# Table of maximum atomic spin moment and gap between filled and empty levels for point defects in crystals that contain aluminium

The table lists maximum atomic spin moment and gap between filled and empty levels for 14 point defects in crystals that contain aluminium, calculated at the HSEsol level with VASP. The geometries were relaxed with PBEsol prior to these calculations.

| crystal | crystal structure | defect | max. spin moment of an atom (μB) | gap between filled and empty levels (eV) |
|---|---|---|---|---|
| Al4C3 | R-3m | C vacancy (6-fold site), +1.5% biaxial strain in the (0001) plane, cell of 48 atoms | 0.051 | 0.811 |
| Al2AsP | Cm | As vacancy (site 3 of 3), cell of 47 atoms | 0.062 | 0.456 |
| Sc2AlGaN4 | P3m1 | N vacancy (next to 4 Sc), cell of 31 atoms | 0.118 | 0.532 |
| AlInP2 | P3m1 | 11.1% Pb | 0.119 | 0.348 |
| GaAl3N4 | P-42m | Pb-doped, −3% biaxial strain in the (001) plane, cell of 32 atoms | 0.149 | 0.662 |
| Al3GaB2N6 | P31m | 25% Hg | 0.215 | 0.000 |
| Al4GaInN6 | P3m1 | C-doped, cell of 36 atoms | 0.283 | 0.000 |
| La3Al3N2O6 | Cm | Al vacancy (3-fold site), cell of 27 atoms | 0.332 | 1.133 |
| Al2O3 | R-3 | Al vacancy (site 1 of 3), cell of 69 atoms | 0.349 | 0.467 |
| Al4Bi2O9 | Pbam | Bi vacancy, cell of 29 atoms | 0.577 | 0.275 |
| VAlC2 | P6_3mc | H interstitial, cell of 33 atoms | 0.899 | 0.000 |
| AlSb | wurtzite | Ti-doped, cell of 36 atoms | 0.919 | 1.557 |
| Sc2AlInO6 | R3 | Ce-doped, cell of 40 atoms | 0.956 | 1.739 |
| AlNiF5 | Immm | Ge-doped, cell of 28 atoms | 1.812 | 0.048 |

Sorting by maximum atomic spin moment does not bring the gaps between filled and empty levels into any clear order.